Properties of crystals that contain germanium: minimum direct gaps

Calculations with HSE06 in VASP 6.6.1 supplied the minimum direct gaps shown below for 12 crystals that contain germanium. Structural relaxation had been carried out earlier with r2SCAN. The mean atomic mass is not a calculated result but follows directly from the formula.

| crystal | structure | minimum direct gap (eV) | mean atomic mass (u) |
|---|---|---|---|
| Si5GeN8 | Pm | 5.83 | 23.22 |
| Al4GeO8 | C2/m | 6.00 | 23.73 |
| Si4GeC5 | P3m1 | 4.01 | 24.50 |
| SiGeO4 | Pmmm | 5.22 | 27.45 |
| TiGeO4 | P2_1/c | 3.15 | 30.75 |
| MgGeN2 | R-3m | 4.25 | 31.24 |
| Si9Ge | R3m | 2.14 | 32.54 |
| Si4Ge | I-4m2 | 1.12 | 36.99 |
| MgGeP2 | Pna2_1 | 2.43 | 39.72 |
| ZrHfGe2O6 | Pmm2 | 2.97 | 51.10 |
| Ag2HgGeSe4 | I-42m | 0.51 | 100.61 |
| Cu2HgGeTe4 | I-42m | 0.37 | 113.84 |

At one end of the range stands Al4GeO8, with a minimum direct gap of 6.00 eV. At the other stands Cu2HgGeTe4, with 0.37 eV. Crystals with a larger minimum direct gap tend to have a lower mean atomic mass, although the relation is not strict. Compared with Si9Ge, ZrHfGe2O6 has the larger minimum direct gap (2.97 eV against 2.14 eV) and yet the higher mean atomic mass (51.10 u against 32.54 u). The 4 crystals that contain oxygen have a mean minimum direct gap of 4.33 eV, against 2.58 eV for the others.